Computed values: gap between filled and empty levels and defect formation energy of point defects in crystals that contain germanium

Below are 7 point defects in crystals that contain germanium. For each, the gap between filled and empty levels and defect formation energy were calculated. The calculations used r2SCAN in GPAW 26.7.0.

```
crystal     crystal structure                                       defect  gap between filled and empty levels (eV)  defect formation energy (eV)
Si3GeO8                  Cmmm             O interstitial, cell of 25 atoms                                       4.7                         4.879
In2Ge2O7                Fd-3m            Cu interstitial, cell of 45 atoms                                       0.0                         4.561
Si15Ge                   Amm2  Si vacancy (site 3 of 11), cell of 31 atoms                                       0.0                         3.739
SiGe2                    P3m1   Si vacancy (site 1 of 2), cell of 23 atoms                                       0.0                         2.683
Si14GeSn                P-42m   Si vacancy (site 4 of 5), cell of 31 atoms                                       0.0                         2.595
Ge2PbTe2Se               P3m1          Ge-on-Pb antisite, cell of 24 atoms                                       0.7                         0.875
SiGe9                     I-4          Ge-on-Si antisite, cell of 40 atoms                                       0.5                        −0.043
```

Sorting by the defect formation energy does not sort the gap between filled and empty levels in any clear way. The defect formation energy ranges from −0.043 eV for the Ge-on-Si antisite in SiGe9 to 4.879 eV for the O interstitial in Si3GeO8. The defects are neutral. Their energies are for atoms exchanged with the pure elements.